# Mean nearest-neighbour distance, bulk modulus, Young's modulus and longitudinal speed of sound in a set of crystals that contain gallium

Listed here are 10 crystals that contain gallium with their mean nearest-neighbour distance, bulk modulus, Young's modulus and longitudinal speed of sound, calculated at the PET-MAD-S 1.6 level using UPET 0.3.1.

| crystal | structure | mean nearest-neighbour distance (Å) | bulk modulus (GPa) | Young's modulus (GPa) | longitudinal speed of sound (km/s) |
|---|---|---|---|---|---|
| NaAlGa3 | P6/mmm | 2.78 | 45.8 | 31.55 | 3.71 |
| Ga2InSb3 | I-4m2 | 2.70 | 45.4 | 64.33 | 3.78 |
| Al3GaSb4 | Pm | 2.67 | 51.0 | 71.22 | 4.43 |
| AlGaIn4As6 | Cm | 2.56 | 58.9 | 76.43 | 4.33 |
| GaIn4As3P2 | Imm2 | 2.55 | 60.2 | 76.50 | 4.39 |
| AlGa2As2P | I-4m2 | 2.41 | 69.3 | 105.81 | 5.37 |
| Ga4As3P | Pmm2 | 2.41 | 65.9 | 104.55 | 4.94 |
| Na3LiGa4S8 | P-4 | 2.38 | 38.3 | 33.29 | 4.39 |
| LiGaS2 | I-42d | 2.32 | 46.5 | 60.43 | 5.16 |
| AlGa4N5 | I-4 | 1.92 | 193.2 | 288.55 | 7.88 |

Where one crystal has a higher Young's modulus than another, its bulk modulus is in most cases higher too. Compared with NaAlGa3, Ga2InSb3 has a higher Young's modulus, 64.33 GPa against 31.55 GPa. Its bulk modulus, however, is lower: 45.4 GPa for Ga2InSb3 and 45.8 GPa for NaAlGa3. Among these crystals, the Young's modulus reaches its maximum of 288.55 GPa for AlGa4N5 and its minimum of 31.55 GPa for NaAlGa3.